I ran optB88-vdW calculations in VASP 6.6.1 for 8 crystals that contain zinc, and the table collects their formation energy and density.

| crystal | formation energy (eV/atom) | density (g/cm³) |
|---|---|---|
| ZnBeS2 (Pmc2_1) | −1.11 | 3.4 |
| ZnS (P6_3mc) | −0.95 | 4.0 |
| ZnS (wurtzite) | −0.95 | 4.0 |
| ZnHgSe2 (P3m1) | −0.38 | 6.5 |
| TiZn (CsCl type) | −0.20 | 6.1 |
| MgZn2 (cubic Laves) | −0.12 | 5.2 |
| TaZn2 (cubic Laves) | −0.06 | 11.6 |
| ZnCdSi (P-6m2) | 0.28 | 5.7 |

Where the density is higher, the formation energy is usually higher too. One case against the trend: for ZnHgSe2 the density is 6.5 g/cm³ and the formation energy is −0.38 eV/atom, for MgZn2 the density is 5.2 g/cm³ and the formation energy is −0.12 eV/atom. The higher density here comes with the lower formation energy.